### Results for crystals that contain nickel (density of states near the Fermi level and formation energy)

For this table I ran VASP with LDA on 8 crystals that contain nickel and took their density of states near the Fermi level and formation energy from the output.

| crystal | structure | DOS within 0.2 eV of the Fermi level (states/eV per atom) | formation energy (eV/atom) |
|---|---|---|---|
| NiRu2 | CdI2 type | 1.4 | 0.15 |
| NiCu2Ag | P4/mmm | 0.5 | 0.12 |
| Ni8W | I4/mmm | 1.1 | -0.10 |
| Ni3Mo | Pmmn | 0.7 | -0.15 |
| Ni3Sn | Fm-3m | 0.6 | -0.19 |
| AlNi2Bi | Pmn2_1 | 0.5 | -0.23 |
| Nb2NiSi2 | Immm | 0.3 | -0.78 |
| Al3Ni2Rh | P4/mmm | 0.4 | -0.83 |

NiRu2 comes out on top in formation energy at 0.15 eV/atom, while Al3Ni2Rh sits at the bottom with -0.83 eV/atom. There is a loose tendency for crystals with a higher formation energy to have a higher density of states near the Fermi level too. One case that goes against this is NiCu2Ag and Ni3Mo: NiCu2Ag has the higher formation energy of the two (0.12 eV/atom against -0.15 eV/atom), yet its density of states near the Fermi level of 0.5 states/eV per atom is lower than the 0.7 states/eV per atom of Ni3Mo.